Work function, mean nearest-neighbour distance and surface energy in a set of films that contain silicon

For 9 films that contain silicon, I calculated work function, mean nearest-neighbour distance and surface energy with PBEsol in GPAW, and the table collects them.

```
crystal,crystal structure,film,work function (eV),mean nearest-neighbour distance (Å),surface energy (J/m²)
SiC2(11-20),P-3m1,7.3 Å,4.900,1.60,1.9
Si4GeC(100),Imm2,7.2 Å,4.816,2.14,1.1
CoCuSi4(11-20),R-3m,3.9 Å,4.607,2.31,1.4
Mn2SiGe(100),P2_1,13.7 Å,4.367,2.34,1.9
TiNiSi2(100),Pmn2_1,3.8 Å,4.563,2.36,1.7
VW2Si6(001),Immm,19.0 Å,4.908,2.55,3.0
HfSi(001),Pnma,15.6 Å,4.101,2.55,2.6
WMoSi4(100),C2/m,15.6 Å,4.523,2.56,2.7
WSiGe(100),I4mm,8.1 Å,4.914,2.58,2.6
```

For these crystals, knowing the surface energy tells you little about the work function. For HfSi(001) the work function is 4.101 eV, the smallest in the set, whereas WSiGe(100) reaches 4.914 eV, the largest.